Shear modulus and Poisson's ratio across a set of crystals that contain selenium

The following table summarises calculated shear modulus and Poisson's ratio for 12 crystals that contain selenium, obtained with PET-MAD-S 1.6+D3(BJ) in UPET 0.3.1. Calculations of this kind do not show whether all of these crystals can actually be made, and some of them exist only on paper.

```
crystal,structure,shear modulus (GPa),Poisson's ratio
Hg6Te4SeS,C222,11.7,0.379
Rb4B4Se5S7,P1,10.2,0.299
In4Se3S,Pmn2_1,15.3,0.278
Sn4Se5S3,P3m1,20.3,0.271
Zn2GeSe2S2,Fmm2,26.3,0.261
Sb4Te2Se3S,Cm,17.6,0.257
W4Se5O3,Cm,30.7,0.248
ZrHfSe4,P-3m1,20.6,0.234
ScSbTeSe2,R3m,25.9,0.233
W2MoSeS5,Cm,39.1,0.231
MoSeS,P-3m1,30.3,0.223
ZrHf3Se8,P-1,22.4,0.222
```

- At 39.1 GPa, the shear modulus of W2MoSeS5 is highest among these crystals, and at 10.2 GPa, that of Rb4B4Se5S7 is lowest.
- The shear modulus and the Poisson's ratio broadly move in opposite directions. Where the shear modulus is higher, the Poisson's ratio is usually lower.
- A counterexample is provided by W4Se5O3, whose shear modulus of 30.7 GPa is higher than the 22.4 GPa of ZrHf3Se8, while its Poisson's ratio of 0.248 is higher than that of ZrHf3Se8, which is 0.222.
- The same kind of departure appears for Zn2GeSe2S2 and ZrHfSe4. The shear modulus is higher for Zn2GeSe2S2 than for ZrHfSe4 (26.3 GPa and 20.6 GPa), and yet the Poisson's ratio of Zn2GeSe2S2 is higher (0.261, compared with 0.234).